The table below lists the maximum atomic spin moment and gap between filled and empty levels of 10 gallium-doped crystals, as I calculated them with HSE06 in VASP. The structures used here were relaxed beforehand with PBE.

| crystal | crystal structure | defect | max. spin moment of an atom (μB) | gap between filled and empty levels (eV) |
|---|---|---|---|---|
| Si3Ge3N8 | C2 | Ga-doped, cell of 28 atoms | 0.084 | 0.000 |
| ZnCdTe2 | P-4m2 | Ga-doped, cell of 32 atoms | 0.132 | 0.000 |
| Pb3TeSe2 | C2/m | Ga-doped, cell of 30 atoms | 0.203 | 0.230 |
| SiGeO4 | I-4 | Ga-doped, +2.25% biaxial strain in the (001) plane, cell of 24 atoms | 0.206 | 0.000 |
| MgTe | wurtzite | Ga-doped, cell of 36 atoms | 0.236 | 0.265 |
| Si2GeO6 | C2 | Ga-doped, cell of 36 atoms | 0.242 | 0.350 |
| Sn3Se4S2 | – | Ga-doped, sheet, cell of 27 atoms | 0.247 | 0.091 |
| Mg3Te2Se | P6_3mc | Ga-doped, cell of 36 atoms | 0.253 | 0.386 |
| SiO2 | P3_121 | Ga-doped, cell of 27 atoms | 0.285 | 0.246 |
| MgMnTe2 | P-4m2 | Ga-doped, cell of 32 atoms | 4.421 | 0.376 |

I would point to Ga-doped Pb3TeSe2 and Ga-doped SiGeO4, whose maximum atomic spin moment is 0.203 μB and 0.206 μB, nearly the same, while the gap between filled and empty levels is 0.230 eV for Ga-doped Pb3TeSe2 and 0.000 eV for Ga-doped SiGeO4. I find that a larger maximum atomic spin moment usually goes with a larger gap between filled and empty levels here. I note Ga-doped Sn3Se4S2 and Ga-doped MgTe as one departure from the rule. The maximum atomic spin moment of Ga-doped Sn3Se4S2 (0.247 μB) is larger than that of Ga-doped MgTe (0.236 μB), and still its gap between filled and empty levels, 0.091 eV, is smaller than 0.265 eV.